### Calculated density and Debye temperature for crystals of space group Imm2

Here are 10 crystals of space group Imm2 with their density and Debye temperature. The values come from r2SCAN calculations run in the unnamed code.

| crystal | density (g/cm³) | elastic Debye temperature (K) |
|---|---|---|
| LaYAl2O6 | 5.943 | 685 |
| Al3AsP2 | 2.831 | 499 |
| Ge3Sn2C | 5.834 | 326 |
| AlInBSb3 | 5.274 | 275 |
| BaSrCa2Sb2O | 4.470 | 251 |
| GaIn2Sb3 | 5.577 | 221 |
| ZnHg2S3 | 6.590 | 203 |
| ZnHg2TeS2 | 6.850 | 185 |
| ZrAu7Pt | 17.344 | 133 |
| In2AuSb3 | 6.630 | 113 |

Of all the crystals listed, ZrAu7Pt has the highest density and Al3AsP2 the lowest density: 17.344 g/cm³ and 2.831 g/cm³, respectively. Going up in Debye temperature, the density mostly goes down: a higher Debye temperature tends to come with a lower density. LaYAl2O6 doesn't fit that tendency. Its Debye temperature is higher than that of BaSrCa2Sb2O (685 K against 251 K), yet its density is higher (5.943 g/cm³ against 4.470 g/cm³).